### A table of density and volume per atom for crystals of space group R-3m

For this table we took 9 crystals of space group R-3m and ran PET-OMat-S calculations in UPET to get their density and volume per atom. The mean atomic mass column came from the formulas, not from the calculations.

```
crystal   density (g/cm³)  volume per atom (Å³)  mean atomic mass (u)
Nb2Co3Ag             9.23                14.107                  78.4
ErNbC2               9.03                13.068                  71.0
AlGaAu               8.53                19.057                  97.9
NbCu                 8.31                15.640                  78.2
Co3Sn2S2             7.20                15.759                  68.3
HgCN2                6.75                14.789                  60.2
Zr3HfSe8             6.71                22.357                  90.3
ZnCd3Se4             6.59                22.647                  89.8
GaAs                 4.95                24.266                  72.3
```

Looking down the volume per atom column, GaAs came out on top with 24.266 Å³, while ErNbC2 was at the other end with 13.068 Å³. As a tendency rather than a strict rule, the crystals with the higher densities had the smaller volumes per atom. One exception was AlGaAu against HgCN2. AlGaAu had the higher density (8.53 g/cm³ against 6.75 g/cm³), yet its volume per atom was larger, 19.057 Å³ against 14.789 Å³. AlGaAu took up more room per atom than HgCN2, yet it came out denser. That was because its mean atomic mass was higher: 97.9 u compared with 60.2 u. The density alone did not settle the volume per atom. HgCN2 at 6.75 g/cm³ and Zr3HfSe8 at 6.71 g/cm³ were close in density, yet their volumes per atom were 14.789 Å³ and 22.357 Å³.